## Calculated maximum zone-centre phonon frequency without LO shift and elastic constant C12 of crystals that contain calcium

Here we compare 18 crystals that contain calcium in terms of their maximum zone-centre phonon frequency without LO shift and elastic constant C12. The values were computed with MACE-MPA-0, using MACE 0.3.16.

\begin{tabular}{lrr}
\hline
crystal & max. phonon at Γ, no LO shift (cm⁻¹) & C12 (GPa) \\
\hline
CaZn10Cd (P6/mmm) & 224.8 & 43.27 \\
CaCoNiAs2 (I-4m2) & 225.1 & 38.10 \\
CaZn2AsP (P3m1) & 250.0 & 39.23 \\
CaZn5CdFe5 (P3m1) & 282.5 & 50.85 \\
CaZrPI (R3m) & 296.8 & 16.40 \\
CaMg4Zr (P-6m2) & 304.6 & 26.77 \\
Ca3ZrAs2C (P-6m2) & 387.3 & 69.17 \\
CsCa4AsO3 (P-6m2) & 479.8 & 50.85 \\
CaBeSeS (P3m1) & 494.3 & 30.54 \\
Ca2ZnO3 (P-3m1) & 503.9 & 102.91 \\
CaNiO2 (R-3m) & 516.7 & 104.20 \\
CaRu2O6 (P-31m) & 535.1 & 83.46 \\
CaZn3O4 (P3m1) & 544.6 & 85.75 \\
CaNb2PbO6 (P4/mmm) & 604.0 & 115.26 \\
BaCaTa2O6 (P4/mmm) & 636.4 & 103.69 \\
CaLaTa2O6 (Fm-3m) & 676.5 & 119.37 \\
CaRu2PbO6 (P4/mmm) & 681.5 & 147.14 \\
Ca2MgOsO6 (Fm-3m) & 822.5 & 79.82 \\
\hline
\end{tabular}

On the whole, the elastic constant C12 is higher in crystals whose maximum zone-centre phonon frequency without LO shift is higher, although not in every case. The tendency breaks down for Ca2MgOsO6 and CaNiO2: Ca2MgOsO6 has the higher maximum zone-centre phonon frequency without LO shift of the two (822.5 cm⁻¹ against 516.7 cm⁻¹), yet its elastic constant C12 (79.82 GPa) is lower than that of CaNiO2 (104.20 GPa). Another case is CaBeSeS compared with CaZn5CdFe5. Although CaBeSeS has a higher maximum zone-centre phonon frequency without LO shift (494.3 cm⁻¹ versus 282.5 cm⁻¹), its elastic constant C12 (30.54 GPa) is lower than that of CaZn5CdFe5 (50.85 GPa). Averaged over the 10 crystals that contain oxygen, the maximum zone-centre phonon frequency without LO shift is 600.1 cm⁻¹, compared with 308.2 cm⁻¹ for the remaining ones.